Using SIESTA 5.4.2 with PBEsol, the band gaps of 7 crystals of space group P1 were calculated, and they are listed in the following table. The crystal structures had been relaxed with r2SCAN before these calculations. The mean atomic mass is taken from the formula, so it is not an output of the calculations.

| crystal | band gap (eV) | mean atomic mass (u) |
|---|---|---|
| Zn2Pb2SbAsP2 | 0.0 | 100.47 |
| Zn2Sn2SbAsP2 | 0.2 | 78.35 |
| Cd2GeSnAsP3 | 0.3 | 73.00 |
| Zn2Ge2SbAsP2 | 0.5 | 66.83 |
| Zn2Si2SbAsP2 | 0.8 | 55.70 |
| Al2Ga4As3P3 | 1.4 | 54.21 |
| Zr3Si6Ge3N16 | 2.7 | 31.58 |

Sorting the crystals by mean atomic mass gives exactly the reverse of their order by band gap, without exception.